**Estimated Vickers hardness, Debye temperature, formation energy and longitudinal speed of sound of crystals of space group Pm**

The table lists the estimated Vickers hardness, Debye temperature, formation energy and longitudinal speed of sound of 16 crystals of space group Pm. All values were calculated with PET-OMAD-S+D3(BJ) in UPET.

| crystal | estimated Vickers hardness (GPa) | elastic Debye temperature (K) | formation energy (eV/atom) | longitudinal speed of sound (km/s) |
|---|---|---|---|---|
| Al2In4B2Sb3As5 | 4.35 | 264 | 0.08 | 4.4 |
| In6SbAs4P | 3.61 | 226 | -0.09 | 4.0 |
| Si7SnC8 | 23.22 | 928 | -0.12 | 10.2 |
| Ge5SnN8 | 9.38 | 477 | -0.17 | 6.3 |
| Al3GaSb2As2 | 4.78 | 300 | -0.18 | 4.8 |
| Ga4In4As7P | 4.54 | 267 | -0.19 | 4.3 |
| Al3Ga2In5As10 | 4.35 | 269 | -0.21 | 4.4 |
| Si7GeC8 | 26.28 | 1038 | -0.22 | 11.1 |
| Ga4In4AsP7 | 5.36 | 321 | -0.24 | 5.0 |
| Al5Ga2In3As10 | 4.73 | 296 | -0.26 | 4.8 |
| Al3GaSbAs2P | 5.25 | 340 | -0.27 | 5.3 |
| Al3GaInAs5 | 4.97 | 312 | -0.28 | 4.9 |
| SiGe4SnN8 | 10.72 | 526 | -0.32 | 6.7 |
| Al3GaAs2P2 | 5.91 | 398 | -0.40 | 6.0 |
| Si2Ge3SnN8 | 10.54 | 544 | -0.51 | 7.1 |
| Si3Ge2SnN8 | 10.94 | 577 | -0.66 | 7.3 |

Crystals with a higher Debye temperature mostly have a higher estimated Vickers hardness as well. Not every pair follows the trend. Take Al3Ga2In5As10 and Ga4In4As7P, with a Debye temperature of 269 K and 267 K. The estimated Vickers hardness values are 4.35 GPa and 4.54 GPa. So the estimated Vickers hardness of Al3Ga2In5As10 is lower, against the trend. Now group the crystals. Those that contain silicon number 5. Their estimated Vickers hardness averages 16.34 GPa, against 5.20 GPa for the others. Of all the crystals, Si7GeC8 has the highest estimated Vickers hardness. It is 26.28 GPa. At the other end stands In6SbAs4P, with 3.61 GPa.